The table below lists the effective electron mass, elastic constant C33 and volume per atom of 9 crystals that contain chlorine, as calculated with GFN1-xTB in tblite.

| crystal | structure | electron mass (mₑ) | C33 (GPa) | volume per atom (Å³) |
|---|---|---|---|---|
| CuCl | wurtzite | 0.404 | 87 | 20.915 |
| Cu5Cl4F | I4/mmm | 0.414 | 137 | 16.916 |
| Ag2ICl | R-3m | 0.512 | 55 | 25.213 |
| CuAg3Br2Cl2 | R-3m | 0.551 | 82 | 21.826 |
| CuAg3Cl4 | R-3m | 0.634 | 93 | 20.202 |
| Ag3Br2Cl | P-3m1 | 0.659 | 58 | 23.954 |
| CuAgCl2 | R3m | 0.691 | 77 | 23.708 |
| Ag5AuCl6 | R3 | 0.834 | 57 | 27.724 |
| Ag5Cl4F | I4/mmm | 1.016 | 94 | 21.945 |

Of the crystals in the table, Ag5AuCl6 had the largest volume per atom, at 27.724 Å³, and Cu5Cl4F the smallest, at 16.916 Å³. The elastic constant C33 and the volume per atom generally moved in opposite directions: a higher elastic constant C33 mostly went with a smaller volume per atom. Compared with CuCl, Ag5Cl4F had a higher elastic constant C33, 94 GPa against 87 GPa, and yet a larger volume per atom, 21.945 Å³ against 20.915 Å³, contrary to the tendency. For the 5 crystals in the table that contain copper, the volume per atom averaged 20.713 Å³. The remaining crystals averaged 24.709 Å³.